We calculated the formation energy, volume per atom and density of 13 crystals that contain niobium. The method was PBEsol, and the program was VASP 6.6.1. The mean atomic mass needs no calculation. The formula fixes it.

| crystal | formation energy (eV/atom) | volume per atom (Å³) | density (g/cm³) | mean atomic mass (u) |
|---|---|---|---|---|
| TaNbSe8I (I422) | −0.5858 | 25.808 | 6.04 | 93.87 |
| TaNbW2Te8 (Pm) | −0.2627 | 25.168 | 9.14 | 138.53 |
| TiNb (Pmmn) | 0.1024 | 17.197 | 6.80 | 70.39 |
| Ta3Nb3As4C2 (P-3m1) | −0.3260 | 15.117 | 10.48 | 95.44 |
| NbAlOs2 (Heusler) | −0.4537 | 14.679 | 14.15 | 125.09 |
| TaNbSi4 (P2) | −0.6229 | 14.345 | 7.45 | 64.37 |
| NbWC (R3m) | −0.2618 | 13.008 | 12.29 | 96.25 |
| Sr4HfTiNb2O12 (I4/mmm) | −3.1761 | 12.868 | 6.16 | 47.73 |
| CaNbO3 (R-3c) | −2.9235 | 12.208 | 4.92 | 36.20 |
| LuScTaNbO8 (P2) | −3.2477 | 11.944 | 7.20 | 51.81 |
| Ti3NbO8 (P6_3mc) | −2.9600 | 11.597 | 4.35 | 30.37 |
| Hf2NbMoO8 (Amm2) | −2.8582 | 10.337 | 9.02 | 56.15 |
| HfTi4NbN6 (P3m1) | −1.8240 | 9.860 | 7.68 | 45.58 |

The density is highest for NbAlOs2 (14.15 g/cm³) and lowest for Ti3NbO8 (4.35 g/cm³). The density and the mean atomic mass tend to rise together. A higher density usually comes with a higher mean atomic mass. Among the departures from this tendency is HfTi4NbN6. Its density of 7.68 g/cm³ exceeds the 6.04 g/cm³ of TaNbSe8I, whereas its mean atomic mass (45.58 u) is lower than the 93.87 u found for TaNbSe8I. Density equals mean atomic mass divided by volume per atom. For TaNbSe8I the mean atomic mass is larger than for HfTi4NbN6. But the volume per atom is larger too, 25.808 Å³ against 9.860 Å³. The volume wins, and TaNbSe8I is less dense. The mean density is 6.33 g/cm³ for the 5 crystals that contain oxygen, and 9.25 g/cm³ for the rest. TaNbW2Te8 and Hf2NbMoO8 are close in density, with 9.14 g/cm³ and 9.02 g/cm³. In mean atomic mass they are far apart, at 138.53 u and 56.15 u.